Crystals that contain barium: bulk modulus and Debye temperature

Below are PET-MAD-S 1.6+D3(BJ) results for 9 crystals that contain barium. The calculations were run in UPET and give the bulk modulus and Debye temperature of each crystal.

| crystal | structure | bulk modulus (GPa) | elastic Debye temperature (K) |
|---|---|---|---|
| BaSrBi | Imm2 | 25.5 | 169.57 |
| Ba3CaCl8 | Pm-3m | 37.1 | 207.05 |
| BaLiTeF | P4/nmm | 40.0 | 258.61 |
| Ba6BiAsN2 | Fm-3m | 44.2 | 226.64 |
| BaZnSbF | P4/nmm | 46.8 | 239.04 |
| BaZnAsF | P4/nmm | 53.4 | 277.03 |
| BaSr7Zn4S12 | Pm | 53.4 | 321.52 |
| BaSr3F8 | Pm-3m | 70.6 | 359.03 |
| Ba2TiPbO6 | Fm-3m | 147.6 | 484.59 |

- Of all crystals listed, Ba2TiPbO6 has the highest bulk modulus (147.6 GPa). BaSrBi has the lowest bulk modulus (25.5 GPa).
- The Debye temperature generally increases with the bulk modulus. This holds for most, though not necessarily all, of the crystals.
- Ba6BiAsN2 and BaLiTeF run against this trend. Ba6BiAsN2 has the higher bulk modulus (44.2 GPa against 40.0 GPa). Yet its Debye temperature is lower, at 226.64 K against 258.61 K.